### Computed net spin moments per atom for a set of crystals that contain oxygen

For 14 crystals that contain oxygen, the net spin moments per atom were calculated with PBEsol, using CP2K. The results are gathered in the table below. We should keep in mind that the mean atomic mass is taken from the formula. It is not a calculated result.

```
crystal	mean atomic mass (u)	net moment per atom (μB)
TiVO4 (Pmn2_1)	27.13	0.167
HfTi2WO8 (Cmm2)	48.84	0.121
Fe2PO5 (I4_1/amd)	27.83	0.000
Zr2HfVO8 (Amm2)	44.99	0.083
TaFeO4 (I-4m2)	50.13	0.000
K4MoCO6 (C2)	30.03	0.167
Sr2TiMnO6 (P4/mmm)	37.40	0.301
Ni2CuO4 (spinel)	34.99	0.127
Al2CuO4 (spinel)	25.93	0.143
Co3O4 (Fd-3m)	34.40	0.429
La2Co2Se2O3 (I4/mmm)	66.85	0.659
SrMnTeO6 (P312)	40.68	0.333
Li12Mn4SO11 (Amm2)	18.25	0.560
Ti3VO8 (Cm)	26.88	0.083
```

The 3 crystals that contain manganese have a mean net spin moment per atom of 0.398 μB, while the others average 0.180 μB. No clear connection between the net spin moment per atom and the mean atomic mass can be seen among the crystals listed.